**Computed densities of states near the Fermi level for crystals of three elements**

We calculated the densities of states near the Fermi level of 12 crystals of three elements. The method was optB88-vdW. The calculations ran in Quantum ESPRESSO 7.5. The crystal structures were relaxed beforehand with PBEsol. The mean atomic mass is not a result of the calculations. It follows from the formula.

```
crystal           DOS within 0.2 eV of the Fermi level (states/eV per atom)  mean atomic mass (u)
Co2NiSi6 (P-3m1)                                                      0.227                 38.34
Ti3MoSi4 (Pmmm)                                                       0.605                 43.99
TiMo3N4 (R-3m)                                                        0.557                 48.97
Ti3TaSi4 (Pmmm)                                                       0.578                 54.61
NiPdSi2 (P4mm)                                                        0.281                 55.32
IrRuSi4 (R-3m)                                                        0.403                 67.61
Ru3Mo3P2 (Pm)                                                         0.721                 81.63
GeSnAs2 (I-42d)                                                       0.284                 85.30
AlGaAu (P4mm)                                                         0.278                 97.89
In2AgSn2 (Fmm2)                                                       0.473                114.99
GePb5C4 (R3m)                                                         0.189                115.67
In2AuSn2 (I4mm)                                                       0.453                132.81
```

In this table the density of states near the Fermi level and the mean atomic mass show no clear relation. 3 crystals in the table contain molybdenum. Their mean density of states near the Fermi level is 0.628 states/eV per atom. The mean for the others is 0.352 states/eV per atom. NiPdSi2 (0.281 states/eV per atom) and AlGaAu (0.278 states/eV per atom) are close in density of states near the Fermi level. In mean atomic mass they are far apart, at 55.32 u and 97.89 u.